Table of formation energy and Debye temperature for crystals that contain niobium

Each of the 14 crystals that contain niobium in the table was calculated with PET-OMat-S in UPET, and the columns give the resulting formation energy and Debye temperature.

| crystal | structure | formation energy (eV/atom) | elastic Debye temperature (K) |
|---|---|---|---|
| TaNbMo2 | Pmmm | -0.0758 | 297 |
| TaNbMo2 | Cmmm | -0.0758 | 298 |
| NbWMo2 | Heusler | -0.0931 | 386 |
| Nb6SiPb | Pm-3 | -0.0949 | 313 |
| NbRuN2 | P2/m | -0.1831 | 490 |
| NbW3Si7Ge | Cm | -0.3197 | 551 |
| Ta2NbSiC2 | I4mm | -0.3220 | 401 |
| Ti3NbSi4Ge4 | C2 | -0.4686 | 538 |
| TaNbCrN3 | P3m1 | -0.7743 | 497 |
| Nb4WCN4 | P3m1 | -0.8199 | 673 |
| Hf4NbC5 | I4/mmm | -0.9188 | 552 |
| ZrNb6N7 | R-3m | -1.0367 | 505 |
| Ta2Nb2VN5 | P-6m2 | -1.1510 | 674 |
| TaNb3N4 | Pmm2 | -1.1626 | 701 |

Of all entries, TaNb3N4 has the highest Debye temperature, 701 K, and TaNbMo2 (Pmmm) the lowest, 297 K. The formation energy generally runs against the Debye temperature: a higher Debye temperature mostly comes with a lower formation energy.

NbW3Si7Ge has a higher Debye temperature than TaNbCrN3 (551 K against 497 K), yet its formation energy is higher: -0.3197 eV/atom against -0.7743 eV/atom. A mean Debye temperature of 327 K holds for the 3 crystals that contain molybdenum, and a mean of 536 K for all others. NbRuN2 and TaNbCrN3 have nearly the same Debye temperature, 490 K and 497 K, but clearly different formation energy: -0.1831 eV/atom against -0.7743 eV/atom.